Calculated values of the mean nearest-neighbour distance, surface energy and work function for 14 films with (0001) faces are collected in the table. The calculations used PBE in CP2K 2026.2.

| crystal | crystal structure | film | mean nearest-neighbour distance (Å) | surface energy (J/m²) | work function (eV) |
|---|---|---|---|---|---|
| AlCo2Si2(0001) | P-3m1 | 13.9 Å | 2.315 | 1.63 | 5.01 |
| NiSi2(0001) | CdI2 type | 21.2 Å | 2.385 | 1.63 | 5.52 |
| Al3Ni2(0001) | P-3m1 | 4.9 Å | 2.444 | 1.63 | 4.22 |
| VSi2(0001) | P6_422 | 10.5 Å | 2.483 | 2.19 | 4.27 |
| MoSi2(0001) | P6_222 | 10.9 Å | 2.506 | 2.02 | 4.19 |
| CrW4(0001) | R-3m | 9.0 Å | 2.559 | 3.81 | 4.07 |
| NbSi2(0001) | P6_422 | 6.6 Å | 2.589 | 2.30 | 4.23 |
| TaSiGe(0001) | P3_212 | 11.1 Å | 2.593 | 2.04 | 4.49 |
| TaGe2(0001) | P6_222 | 9.0 Å | 2.611 | 1.75 | 4.39 |
| Ru(0001) | hcp | 10.7 Å | 2.619 | 2.67 | 5.03 |
| Rh(0001) | hcp | 8.8 Å | 2.687 | 2.03 | 5.34 |
| Li5Sn2(0001) | R-3m | 6.6 Å | 2.750 | 0.65 | 2.82 |
| Te(0001) | P3_221 | 10.0 Å | 2.851 | 0.35 | 4.53 |
| Sc3Cd(0001) | P6_3/mmc | 13.0 Å | 3.130 | 1.18 | 3.64 |

At the top of the range of mean nearest-neighbour distance is Sc3Cd(0001) with 3.130 Å. At the bottom is AlCo2Si2(0001) with 2.315 Å. In this table, no clear link between the mean nearest-neighbour distance and the surface energy can be seen. Although CrW4(0001) and NbSi2(0001) match closely in mean nearest-neighbour distance, at 2.559 Å and 2.589 Å, their surface energy is clearly different, 3.81 J/m² against 2.30 J/m².